The table below lists the mean nearest-neighbour distance, density and band gap of 10 crystals of space group R-3 that contain oxygen, calculated with optB88-vdW in CP2K 2026.2.

```
crystal    mean nearest-neighbour distance (Å)  density (g/cm³)  band gap (eV)
Sr2TaBiO6                                 2.13              7.3            2.6
HfSnO3                                    2.10              6.5            2.5
ZnPbO3                                    2.09              8.2            0.0
ZnSnO3                                    2.05              6.4            1.2
MoTe3O12                                  1.97              5.4            1.2
LiNbO3                                    1.95              4.3            3.8
ZnGeO3                                    1.92              6.0            2.0
TiZnO3                                    1.91              5.0            3.0
CaSnB2O6                                  1.56              4.1            3.7
CaMgC2O6                                  1.49              2.8            5.2
```

Of the crystals in the table, CaMgC2O6 has the largest band gap, at 5.2 eV, and ZnPbO3 has the smallest, at 0.0 eV. As a rule, though with exceptions, a crystal whose band gap is larger has a lower density.

Not every pair follows it, however. For Sr2TaBiO6 the band gap is 2.6 eV and for MoTe3O12 it is 1.2 eV, so Sr2TaBiO6 has the larger band gap, but its density of 7.3 g/cm³ is higher than the 5.4 g/cm³ found for MoTe3O12. Averaged over the 4 crystals that contain zinc, the band gap is 1.6 eV, against 3.2 eV for the rest. In the sequence ZnGeO3 2.0 eV, ZnSnO3 1.2 eV, ZnPbO3 0.0 eV, only one element changes, descending its group, and the band gap goes down each time.